**Summary of density, mean nearest-neighbour distance and lattice parameter b in crystals of space group Ama2 that contain sulfur**

PBEsol calculations in VASP 6.6.1 give the density, mean nearest-neighbour distance and lattice parameter b shown below for 14 crystals of space group Ama2 that contain sulfur.

| crystal | density (g/cm³) | mean nearest-neighbour distance (Å) | b (Å) |
|---|---|---|---|
| Sr2SnS4 | 3.82 | 2.541 | 10.2473 |
| CdAg2SnSe2S2 | 5.40 | 2.506 | 8.2188 |
| Ag2HgSnS4 | 5.74 | 2.453 | 8.2011 |
| InAgS2 | 4.97 | 2.453 | 8.1685 |
| MgAg2SnS4 | 4.35 | 2.436 | 8.0921 |
| ZnAg2SnS4 | 4.91 | 2.383 | 8.0826 |
| In2CuAgS4 | 4.92 | 2.340 | 7.9129 |
| ZnCu2PbS4 | 5.49 | 2.327 | 7.8890 |
| Mg2AlAgS4 | 2.99 | 2.325 | 7.8325 |
| CuInS2 | 4.85 | 2.323 | 7.7652 |
| Ga2HgS4 | 4.97 | 2.305 | 7.7175 |
| Cu2ZnSnS4 | 4.67 | 2.290 | 7.6890 |
| ZnCu2GeS4 | 4.41 | 2.253 | 7.4246 |
| GaCuS2 | 4.46 | 2.248 | 7.4603 |

Sr2SnS4 shows the largest mean nearest-neighbour distance here (2.541 Å), while GaCuS2 shows the smallest (2.248 Å). Crystals whose lattice parameter b is larger tend to have a larger mean nearest-neighbour distance as well. An exception: GaCuS2 has the larger lattice parameter b (7.4603 Å against 7.4246 Å for ZnCu2GeS4) but a smaller mean nearest-neighbour distance (2.248 Å against 2.253 Å).